Formation energy, maximum zone-centre phonon frequency without LO shift and mean nearest-neighbour distance of crystals of three elements

This memo covers 6 crystals of three elements. Their formation energy, maximum zone-centre phonon frequency without LO shift and mean nearest-neighbour distance come from rev-vdW-DF2 calculations run in VASP 6.6.1 and are given in the table that follows. The mean atomic mass is listed for reference only. It is taken from the formula and was not calculated.

```
crystal  structure  mean atomic mass (u)  formation energy (eV/atom)  max. phonon at Γ, no LO shift (cm⁻¹)  mean nearest-neighbour distance (Å)
MnH2O2       P-3m1                 17.79                       -1.15                               3607.29                               1.2232
V2Sn3O8         C2                 45.08                       -2.05                                811.26                               1.8397
MgGeN2        P3m1                 31.24                       -0.52                                797.62                               1.8858
ScSiTe3      P-31m                 91.17                       -0.67                                497.01                               2.5739
ZnHgSe2      P-3m1                105.98                       -0.26                                182.79                               2.5785
ZnSnSe2       P4mm                 85.51                       -0.25                                190.40                               2.6357
```

Of the crystals listed, ZnSnSe2 has the highest formation energy (-0.25 eV/atom) and V2Sn3O8 has the lowest formation energy (-2.05 eV/atom). Sorting by formation energy and by mean nearest-neighbour distance gives broadly similar orders, since crystals with a higher formation energy tend to have a larger mean nearest-neighbour distance. When MnH2O2 and V2Sn3O8 are compared, the tendency is reversed: MnH2O2 has the higher formation energy, -1.15 eV/atom against -2.05 eV/atom, yet its mean nearest-neighbour distance is smaller, 1.2232 Å against 1.8397 Å.